### Films that contain gallium and their calculated minimum direct gap and electron affinity

For 9 films that contain gallium, the minimum direct gap and electron affinity were obtained from r2SCAN calculations carried out in VASP, and the results are compiled below. The geometries used here were obtained from an earlier relaxation with PBEsol.

| crystal | crystal structure | film | minimum direct gap (eV) | electron affinity (eV) |
|---|---|---|---|---|
| Al3GaS6(010) | Cm | 3.6 Å | 2.07 | 3.77 |
| Ga2SbAs(11-20) | R3m | 4.2 Å | 1.75 | 3.76 |
| Ga4InP5(11-20) | R3m | 7.8 Å | 1.94 | 4.07 |
| Ga3AsP2(11-20) | P3m1 | 5.8 Å | 0.84 | 4.94 |
| AlGa4As5(100) | I-4 | 13.5 Å | 1.27 | 3.68 |
| AlGaSbAs(11-20) | R3m | 8.3 Å | 1.36 | 4.09 |
| GaAs(110) | zinc blende | 4.0 Å | 2.04 | 3.62 |
| GaN(001) | rock salt | 10.6 Å | 2.31 | 4.42 |
| AlGa3As2P2(010) | Cm | 3.9 Å | 2.29 | 3.67 |

The largest electron affinity is found for Ga3AsP2(11-20) (4.94 eV), the smallest for GaAs(110) (3.62 eV). The minimum direct gap and the electron affinity of the listed crystals do not appear to be correlated in any clear way.